For 16 crystals that contain carbon, the basal-plane product of resistivity and mean free path and volume per atom were computed with PBEsol using Quantum ESPRESSO 7.5, and the results are collected in the following table.

```
crystal,structure,basal-plane product of resistivity and mean free path (×10⁻¹⁶ Ω m²),volume per atom (Å³)
CrWCN,P3m1,9.494,9.2
TaSiC2,R-3m,11.744,9.7
HfSiCN,R3m,11.163,9.9
Nb2VCN2,P-6m2,10.673,10.1
HfTi2C2N,P-3m1,12.197,10.5
Nb2MoCN2,P-6m2,14.092,10.6
Nb2WCN2,P-6m2,17.285,10.6
Ta2WCN2,P-6m2,17.842,10.6
HfTiCN,R3m,9.657,10.8
Hf2TiCN2,P3m1,8.803,11.0
Hf2TiCN2,P-3m1,8.804,11.0
HfTiCN,P3m1,14.233,11.2
TaVWC2,R3m,8.949,11.2
TaWMoC2,R3m,10.122,11.8
HfMoC,P3m1,17.344,13.8
HfTaC,R3m,12.227,14.7
```

For the crystals listed here, the volume per atom and the basal-plane product of resistivity and mean free path appear to be unrelated. A comparison of Hf2TiCN2 (P-3m1) and HfTiCN (P3m1) shows that a similar volume per atom (11.0 Å³, 11.2 Å³) does not imply a similar basal-plane product of resistivity and mean free path (8.804 ×10⁻¹⁶ Ω m², 14.233 ×10⁻¹⁶ Ω m²). Of the crystals listed, Ta2WCN2 has the largest basal-plane product of resistivity and mean free path, 17.842 ×10⁻¹⁶ Ω m², and Hf2TiCN2 (P3m1) has the smallest basal-plane product of resistivity and mean free path, 8.803 ×10⁻¹⁶ Ω m².